**Crystals of space group Immm: density of states near the Fermi level, band gap, mean nearest-neighbour distance and density**

For 7 crystals of space group Immm, we calculated the density of states near the Fermi level, band gap, mean nearest-neighbour distance and density with SCAN, running VASP 6.6.1. Here is what came out.

| crystal | DOS within 0.2 eV of the Fermi level (states/eV per atom) | band gap (eV) | mean nearest-neighbour distance (Å) | density (g/cm³) |
|---|---|---|---|---|
| Nb2NiSi2 | 0.3 | 0.00 | 2.4125 | 7.074 |
| In3As2N | 0.2 | 0.00 | 2.5362 | 7.247 |
| LiGe | 0.2 | 0.00 | 2.4510 | 3.424 |
| Nb2PtSi2 | 0.3 | 0.00 | 2.4773 | 9.588 |
| Ba2CuO3 | 0.1 | 0.00 | 2.1940 | 6.306 |
| LiSi | 0.2 | 0.00 | 2.3814 | 1.533 |
| In3Sb2N | 0.3 | 0.00 | 2.5616 | 7.152 |

The mean nearest-neighbour distance is largest for In3Sb2N and smallest for Ba2CuO3, with values of 2.5616 Å and 2.1940 Å. On the whole, the density follows the mean nearest-neighbour distance upward, although some crystals may not fit the trend. The trend does not hold for In3Sb2N compared with Nb2PtSi2. With 2.5616 Å against 2.4773 Å, In3Sb2N has the larger mean nearest-neighbour distance, but its density of 7.152 g/cm³ is lower than that of Nb2PtSi2, which is 9.588 g/cm³.